Table contents: density and volume per atom of 10 crystals that contain tin, from PBE calculations performed with VASP.

```
crystal,structure,density (g/cm³),volume per atom (Å³)
Sn4H,Pm-3m,6.87,23.0
Sn3Se2S,P1,5.41,27.9
Sn2Sb,P4/nmm,6.54,30.4
Sn3PbS4,Cmmm,5.62,25.6
TlSnH3,cubic perovskite,7.21,15.0
SnTe3,P4mm,6.46,32.2
Si3SnO8,Cmmm,5.04,9.1
Mg3SnN2,I4/mmm,2.48,24.5
Sn2Sb3Te2,R-3m,6.56,31.0
TiSn,rock salt,6.30,22.0
```

The density of TlSnH3, 7.21 g/cm³, is the maximum of the set. The minimum, 2.48 g/cm³, belongs to Mg3SnN2. The data give no consistent trend linking volume per atom to density. Density equals the mean atomic mass divided by the volume per atom. With mass in u and volume in Å³, the quotient is multiplied by 1.6605 to give g/cm³.

With PBE, volumes come out slightly large and densities correspondingly slightly small.